# Computed minimum direct gaps of crystals that contain selenium

This table gives computed minimum direct gaps for 8 crystals that contain selenium. The calculations used WC as implemented in FLEUR MaX-R8.1. The geometries come from an earlier relaxation with LDA. Unlike the other columns, the mean atomic mass comes from the formula.

| crystal | structure | mean atomic mass (u) | minimum direct gap (eV) |
|---|---|---|---|
| Pb4Te2SeS | C2/m | 149.38 | 0.3 |
| Cd2TeSe | P3m1 | 107.85 | 0.2 |
| CdSe | zinc blende | 95.69 | 0.5 |
| CuBiSeO | P4/nmm | 91.87 | 0.5 |
| Zn2TeSe | P3m1 | 84.33 | 0.5 |
| ZnCdSeS | R3m | 72.21 | 1.1 |
| ZnSe | zinc blende | 72.18 | 1.4 |
| ZnSe | wurtzite | 72.18 | 1.4 |

The mean minimum direct gap is 1.1 eV over the 4 crystals that contain zinc. It is 0.4 eV over the remaining crystals. A higher mean atomic mass usually goes with a smaller minimum direct gap in this set. Pb4Te2SeS and Cd2TeSe run against this trend. Pb4Te2SeS has the higher mean atomic mass (149.38 u against 107.85 u). Yet its minimum direct gap is larger (0.3 eV against 0.2 eV).